All values in this table were calculated with r2SCAN, using VASP 6.6.1. It covers the volume per atom, band gap, net spin moment per atom and density of 6 crystals of space group R32.

| crystal | volume per atom (Å³) | band gap (eV) | net moment per atom (μB) | density (g/cm³) |
|---|---|---|---|---|
| CuSnO3 | 11.303 | 0.000 | 0.20 | 6.77 |
| HfFe2PbO6 | 11.663 | 0.342 | 1.00 | 8.45 |
| BaHfFe2O6 | 12.069 | 0.227 | 1.00 | 7.20 |
| LaRu2BiO6 | 12.302 | 0.000 | 0.20 | 8.72 |
| SrTi2B2O7 | 15.848 | 0.400 | 0.17 | 2.77 |
| Fe6TeSe5 | 18.407 | 0.664 | 0.00 | 6.45 |

As a rule, where the volume per atom was larger, the net spin moment per atom was smaller. The trend did not hold for BaHfFe2O6 compared with CuSnO3. Although BaHfFe2O6 had the larger volume per atom (12.069 Å³ versus 11.303 Å³), its net spin moment per atom (1.00 μB) was larger than that of CuSnO3 (0.20 μB). The volume per atom was largest for Fe6TeSe5 (18.407 Å³) and smallest for CuSnO3 (11.303 Å³). The volume per atom of BaHfFe2O6 (12.069 Å³) was close to that of LaRu2BiO6 (12.302 Å³), while the net spin moment per atom differed markedly, at 1.00 μB and 0.20 μB.